All values in the table were calculated with PBEsol using VASP 6.6.1. They cover the density of states near the Fermi level and maximum atomic spin moment of 11 manganese-doped crystals.

```
crystal   crystal structure                                                                defect  DOS within 0.4 eV of the Fermi level (states/eV per atom)  max. spin moment of an atom (μB)
LaNi5                P6/mmm                                            Mn-doped, cell of 36 atoms                                                        1.1                               3.0
GaFe6Bi               P-6m2                                            Mn-doped, cell of 24 atoms                                                        0.8                               2.4
CoCuAg                 P3m1                                            Mn-doped, cell of 27 atoms                                                        0.8                               3.6
Sc5Si3             P6_3/mcm                                            Mn-doped, cell of 32 atoms                                                        0.7                               3.3
VIr3             Cu3Au type                                            Mn-doped, cell of 32 atoms                                                        0.7                               2.9
WMo2                   C2/m                                            Mn-doped, cell of 36 atoms                                                        0.6                               2.0
HfMoN2                P-6m2                                            Mn-doped, cell of 36 atoms                                                        0.5                               3.9
TiAl3                I4/mmm                                            Mn-doped, cell of 36 atoms                                                        0.5                               2.0
MoN                P6_3/mmc  Mn-doped, −0.8% biaxial strain in the (0001) plane, cell of 32 atoms                                                        0.4                               2.6
SiGe3Sn4               P3m1    Mn-doped, +3% biaxial strain in the (0001) plane, cell of 32 atoms                                                        0.2                               3.5
AlPt                  P2_13                                            Mn-doped, cell of 32 atoms                                                        0.2                               3.2
```

There is no clear relation between density of states near the Fermi level and maximum atomic spin moment in this table.